**Sheets that contain tungsten compared by layer spacing, mean nearest-neighbour distance and minimum direct gap**

The following table gives calculated layer spacing, mean nearest-neighbour distance and minimum direct gap for 11 sheets that contain tungsten. The calculations used rVV10 and were carried out in the unnamed code.

\begin{tabular}{lrrrr}
\hline
crystal & form & layer spacing (Å) & mean nearest-neighbour distance (Å) & minimum direct gap (eV) \\
\hline
W2Mo3Se7S3 & 2 layers & 6.50 & 2.504 & 1.30 \\
WMoSe4 & 2 layers & 6.59 & 2.569 & 1.29 \\
ZnWO4 & 3 layers & 6.36 & 1.868 & 3.33 \\
WSe2 & 4 layers & 6.60 & 2.573 & 1.43 \\
HfW2O8 & 3 layers & 5.87 & 1.813 & 3.72 \\
WMoTe2S2 & 2 layers & 6.93 & 2.544 & 0.99 \\
WTe2 & 2 layers & 7.14 & 2.767 & 0.97 \\
WMoTe3S & 2 layers & 7.16 & 2.598 & 1.03 \\
WTeSe & parallel, Se over a hollow & 6.90 & 2.646 & 0.68 \\
Ag2WSe4 & 2 layers & 5.23 & 2.480 & 1.31 \\
W2MoS6 & 3 layers & 6.23 & 2.436 & 1.44 \\
\hline
\end{tabular}

Of the crystals listed, HfW2O8 has the largest minimum direct gap (3.72 eV) and WTeSe has the smallest minimum direct gap (0.68 eV). In most rows, a larger minimum direct gap is paired with a smaller mean nearest-neighbour distance. Treat this as a tendency, not a rule. WSe2 and W2Mo3Se7S3 go against this tendency. The minimum direct gap of WSe2 (1.43 eV) is larger than that of W2Mo3Se7S3 (1.30 eV), yet its mean nearest-neighbour distance (2.573 Å) is larger than the mean nearest-neighbour distance of W2Mo3Se7S3 (2.504 Å). Group the rows into the 4 crystals that contain tellurium and the rest. The first group has a mean minimum direct gap of 0.92 eV, the second a mean of 1.97 eV.